All 19 point defects in crystals that contain platinum in the table were calculated in VASP with PBEsol, and the maximum shift of a host atom, defect formation energy, density of states near the Fermi level and outward shift of the neighbours given are the resulting values.

```json
[
  {"crystal": "Pt5Ru3", "crystal structure": "C2/m", "defect": "Ru vacancy (next to 5 Pt and 7 Ru), cell of 23 atoms", "max. shift of a host atom (Å)": 0.056, "defect formation energy (eV)": 2.0, "DOS within 0.4 eV of the Fermi level (states/eV per atom)": 1.12, "mean outward shift of neighbours (Å)": -0.017},
  {"crystal": "Fe6NiPt", "crystal structure": "P4/mmm", "defect": "Pt-on-Ni antisite, cell of 32 atoms", "max. shift of a host atom (Å)": 0.068, "defect formation energy (eV)": -0.2, "DOS within 0.4 eV of the Fermi level (states/eV per atom)": 1.01, "mean outward shift of neighbours (Å)": 0.067},
  {"crystal": "CaScPt4", "crystal structure": "F-43m", "defect": "Sc-on-Ca antisite, cell of 24 atoms", "max. shift of a host atom (Å)": 0.289, "defect formation energy (eV)": -0.4, "DOS within 0.4 eV of the Fermi level (states/eV per atom)": 0.67, "mean outward shift of neighbours (Å)": -0.026},
  {"crystal": "AlPt3", "crystal structure": "I4/mcm", "defect": "Al vacancy, cell of 31 atoms", "max. shift of a host atom (Å)": 0.238, "defect formation energy (eV)": 1.2, "DOS within 0.4 eV of the Fermi level (states/eV per atom)": 0.66, "mean outward shift of neighbours (Å)": -0.017},
  {"crystal": "LiMgPt4", "crystal structure": "P-6", "defect": "Mg-on-Li antisite, cell of 36 atoms", "max. shift of a host atom (Å)": 0.078, "defect formation energy (eV)": -0.3, "DOS within 0.4 eV of the Fermi level (states/eV per atom)": 0.51, "mean outward shift of neighbours (Å)": 0.021},
  {"crystal": "TiPt3Si4", "crystal structure": "Pm", "defect": "Pt vacancy (site 1 of 3), cell of 31 atoms", "max. shift of a host atom (Å)": 0.254, "defect formation energy (eV)": 2.1, "DOS within 0.4 eV of the Fermi level (states/eV per atom)": 0.50, "mean outward shift of neighbours (Å)": -0.088},
  {"crystal": "PtTe2", "crystal structure": "CdI2 type", "defect": "Pt vacancy, cell of 26 atoms", "max. shift of a host atom (Å)": 0.119, "defect formation energy (eV)": 0.7, "DOS within 0.4 eV of the Fermi level (states/eV per atom)": 0.44, "mean outward shift of neighbours (Å)": 0.119},
  {"crystal": "Al5Co2Cu2Pt", "crystal structure": "P4mm", "defect": "Al vacancy (site 1 of 5), cell of 39 atoms", "max. shift of a host atom (Å)": 0.211, "defect formation energy (eV)": 2.2, "DOS within 0.4 eV of the Fermi level (states/eV per atom)": 0.43, "mean outward shift of neighbours (Å)": -0.067},
  {"crystal": "PtGe2", "crystal structure": "Pnnm", "defect": "Pt-on-Ge antisite, cell of 24 atoms", "max. shift of a host atom (Å)": 0.274, "defect formation energy (eV)": 2.2, "DOS within 0.4 eV of the Fermi level (states/eV per atom)": 0.41, "mean outward shift of neighbours (Å)": 0.105},
  {"crystal": "Pd2Pt2SiGe", "crystal structure": "Pmmm", "defect": "Pt-on-Si antisite, cell of 24 atoms", "max. shift of a host atom (Å)": 0.365, "defect formation energy (eV)": 3.5, "DOS within 0.4 eV of the Fermi level (states/eV per atom)": 0.39, "mean outward shift of neighbours (Å)": 0.128},
  {"crystal": "PdPtSi", "crystal structure": "I-4m2", "defect": "Pd-on-Si antisite, cell of 24 atoms", "max. shift of a host atom (Å)": 0.113, "defect formation energy (eV)": 3.1, "DOS within 0.4 eV of the Fermi level (states/eV per atom)": 0.38, "mean outward shift of neighbours (Å)": 0.111},
  {"crystal": "ZrPtSi2", "crystal structure": "Pmn2_1", "defect": "Pt-on-Zr antisite, cell of 32 atoms", "max. shift of a host atom (Å)": 0.206, "defect formation energy (eV)": 2.3, "DOS within 0.4 eV of the Fermi level (states/eV per atom)": 0.36, "mean outward shift of neighbours (Å)": -0.015},
  {"crystal": "Al8Cu3Pt", "crystal structure": "C222", "defect": "Al-on-Cu antisite (site 2 of 3), cell of 36 atoms", "max. shift of a host atom (Å)": 0.108, "defect formation energy (eV)": 0.8, "DOS within 0.4 eV of the Fermi level (states/eV per atom)": 0.36, "mean outward shift of neighbours (Å)": 0.072},
  {"crystal": "ZnAl2Ga2Pt", "crystal structure": "R3m", "defect": "Pt-on-Ga antisite (4-fold site), cell of 24 atoms", "max. shift of a host atom (Å)": 0.156, "defect formation energy (eV)": -0.6, "DOS within 0.4 eV of the Fermi level (states/eV per atom)": 0.36, "mean outward shift of neighbours (Å)": 0.047},
  {"crystal": "Ni3PtSi4", "crystal structure": "R3", "defect": "Pt-on-Si antisite (next to 6 Ni, 1 Pt and 6 Si), cell of 32 atoms", "max. shift of a host atom (Å)": 0.254, "defect formation energy (eV)": -1.8, "DOS within 0.4 eV of the Fermi level (states/eV per atom)": 0.32, "mean outward shift of neighbours (Å)": 0.049},
  {"crystal": "LiMgPtSn", "crystal structure": "F-43m", "defect": "Li vacancy, cell of 31 atoms", "max. shift of a host atom (Å)": 0.143, "defect formation energy (eV)": 0.5, "DOS within 0.4 eV of the Fermi level (states/eV per atom)": 0.27, "mean outward shift of neighbours (Å)": -0.096},
  {"crystal": "Pt4SiGe3", "crystal structure": "Pm", "defect": "Pt vacancy (site 1 of 4), cell of 31 atoms", "max. shift of a host atom (Å)": 0.189, "defect formation energy (eV)": 1.2, "DOS within 0.4 eV of the Fermi level (states/eV per atom)": 0.27, "mean outward shift of neighbours (Å)": -0.084},
  {"crystal": "Al3Cu3AgPt5", "crystal structure": "P2/m", "defect": "Ag-on-Cu antisite (next to 2 Ag, 4 Al and 6 Pt), cell of 24 atoms", "max. shift of a host atom (Å)": 0.133, "defect formation energy (eV)": 0.6, "DOS within 0.4 eV of the Fermi level (states/eV per atom)": 0.22, "mean outward shift of neighbours (Å)": 0.045},
  {"crystal": "PdPt3Si2", "crystal structure": "Amm2", "defect": "Pd-on-Pt antisite (site 1 of 4), cell of 36 atoms", "max. shift of a host atom (Å)": 0.041, "defect formation energy (eV)": -0.1, "DOS within 0.4 eV of the Fermi level (states/eV per atom)": 0.19, "mean outward shift of neighbours (Å)": -0.013}
]
```

In this set, the Pd-on-Pt antisite in PdPt3Si2 has the smallest maximum shift of a host atom, at 0.041 Å, and the Pt-on-Si antisite in Pd2Pt2SiGe the largest maximum shift of a host atom, at 0.365 Å. Set against each other, the defect formation energy and the maximum shift of a host atom of these crystals show no clear connection. These are neutral defects. Their energies assume that atoms are exchanged with the pure elements.